**On the band gaps of crystals of space group C2/m**

The table below lists the band gaps of 21 crystals of space group C2/m, which I calculated with r2SCAN in VASP 6.6.1. The geometries used here come from an earlier relaxation with r2SCAN+D3(BJ), which is a different method. I have included the mean atomic mass, but it was not calculated in the same sense as the other columns. It comes from the formula alone.

\begin{tabular}{lrr}
\hline
crystal & band gap (eV) & mean atomic mass (u) \\
\hline
GaSe & 1.06 & 74.3 \\
Bi2IBr & 0.76 & 156.2 \\
ZrHfSe3S & 0.61 & 89.8 \\
InB3N4 & 0.00 & 25.4 \\
WMoSe4 & 1.03 & 99.3 \\
BiSbTe3 & 0.34 & 142.7 \\
GeSn2Se6 & 0.53 & 87.1 \\
Nb2PdS6 & 0.00 & 53.8 \\
NbWSe4 & 0.00 & 98.8 \\
InSe & 1.37 & 96.9 \\
BiSbSe3 & 0.70 & 113.5 \\
O & 1.23 & 16.0 \\
BiBr & 0.83 & 144.4 \\
GaB3N4 & 1.92 & 19.8 \\
ZrSn3Se2S6 & 0.76 & 66.5 \\
NbSnSe4 & 0.00 & 87.9 \\
AlSe & 1.55 & 53.0 \\
NbSnS4 & 0.00 & 56.6 \\
WMoTeSe3 & 0.83 & 107.4 \\
TiPt3Se8 & 0.00 & 105.4 \\
GeP & 0.69 & 51.8 \\
\hline
\end{tabular}

I can make out no clear relation between band gap and mean atomic mass in this table.